Values of density, band gap and volume per atom calculated for crystals of space group P-4m2

Calculations with AM05, carried out in SIESTA, provided the density, band gap and volume per atom of the 10 crystals of space group P-4m2 given in the table. The column for the mean atomic mass contains no calculated results, since this quantity is determined by the formula.

```
crystal    density (g/cm³)  band gap (eV)  mean atomic mass (u)  volume per atom (Å³)
In2SbP                5.21           0.00                    96                 30.48
Ge3Sn                 5.30           0.00                    84                 26.39
Ga2SbP                4.92           0.17                    73                 24.66
HfGeO4                8.27           0.87                    53                 10.54
Al2SbP                3.44           0.62                    52                 24.92
Hf2SiGeO8             3.34           4.92                    49                 24.30
HfSiO4                7.56           2.03                    45                  9.91
Si3Ge                 3.10           0.31                    39                 20.99
SiGeSn2O8             2.66           1.80                    39                 24.24
TiGeO4                5.21           1.71                    31                  9.81
```

- In general, a higher mean atomic mass is accompanied by a smaller band gap.
- This trend is not followed by Hf2SiGeO8 and TiGeO4. For Hf2SiGeO8, the mean atomic mass is 49 u and the band gap is 4.92 eV, while for TiGeO4 they are 31 u and 1.71 eV. Thus the mean atomic mass of Hf2SiGeO8 is higher, but its band gap is larger.
- Descending the group in the series Al2SbP 0.62 eV, Ga2SbP 0.17 eV, In2SbP 0.00 eV leads to a lower band gap at every step.
- Averaged over the 5 crystals that contain oxygen, the band gap is 2.27 eV. For the other crystals, the average is 0.22 eV.